### Computed minimum direct gap, mean nearest-neighbour distance and density, crystals of three elements

The table lists minimum direct gap, mean nearest-neighbour distance and density for 10 crystals of three elements, calculated with PBE in Quantum ESPRESSO 7.5.

<table>
<tr><th>crystal</th><th>minimum direct gap (eV)</th><th>mean nearest-neighbour distance (Å)</th><th>density (g/cm³)</th></tr>
<tr><td>Si3SnO8 (P-4)</td><td>3.86</td><td>1.659</td><td>2.7</td></tr>
<tr><td>SnSiO4 (I4_1md)</td><td>2.17</td><td>1.823</td><td>5.6</td></tr>
<tr><td>ZrSiO4 (P-42_1m)</td><td>2.76</td><td>1.846</td><td>4.9</td></tr>
<tr><td>ZnWO4 (P2/c)</td><td>2.89</td><td>1.891</td><td>7.6</td></tr>
<tr><td>ScAl2N3 (P3m1)</td><td>3.07</td><td>1.936</td><td>3.3</td></tr>
<tr><td>ZrTiO4 (P2_12_12)</td><td>2.69</td><td>1.965</td><td>4.8</td></tr>
<tr><td>KNiO2 (I-42d)</td><td>0.45</td><td>2.072</td><td>3.5</td></tr>
<tr><td>InAlN2 (P4/mmm)</td><td>2.11</td><td>2.225</td><td>6.4</td></tr>
<tr><td>K2PtI6 (Fm-3m)</td><td>0.41</td><td>2.997</td><td>4.7</td></tr>
<tr><td>Pb5SeS4 (R-3m)</td><td>0.48</td><td>3.014</td><td>7.5</td></tr>
</table>

The minimum direct gap spans 0.41 eV (K2PtI6) to 3.86 eV (Si3SnO8). Where the minimum direct gap is larger, the mean nearest-neighbour distance is smaller in most cases. The comparison between ScAl2N3 and SnSiO4 breaks the pattern. The minimum direct gap is 3.07 eV for ScAl2N3 and 2.17 eV for SnSiO4, but the mean nearest-neighbour distance of ScAl2N3, 1.936 Å, is larger than the 1.823 Å found for SnSiO4. The mean minimum direct gap is 2.93 eV among the 3 crystals that contain silicon and 1.73 eV among the rest.